Calculated values (revTPSS, VASP) of the band gaps are tabulated for 8 crystals that contain indium. Relaxation of the structures had been done with r2SCAN in advance. The column of mean atomic mass was obtained from the formula alone.

```
crystal              mean atomic mass (u)  band gap (eV)
In3Ni2Cu3Pd4 (P3m1)                 89.85          0.000
In5Cu2Sn (P4mm)                    102.49          0.000
Ga4In4As3P5 (Amm2)                  69.86          0.682
AgInTe2 (I-42d)                    119.47          0.301
InAs (zinc blende)                  94.87          0.000
ScGa2InO6 (P-3m1)                   39.52          2.275
GaIn6SbAs6 (R3m)                    95.00          0.000
InCl (Cmcm)                         75.13          1.161
```

A higher mean atomic mass tends to go with a smaller band gap, though not in every case. AgInTe2 and In3Ni2Cu3Pd4 run against this. AgInTe2 has the higher mean atomic mass (119.47 u against 89.85 u), but its band gap, 0.301 eV, is larger than the 0.000 eV of In3Ni2Cu3Pd4. Split by whether they contain gallium, the crystals give mean band gaps of 0.986 eV (3 crystals) and 0.292 eV (the rest).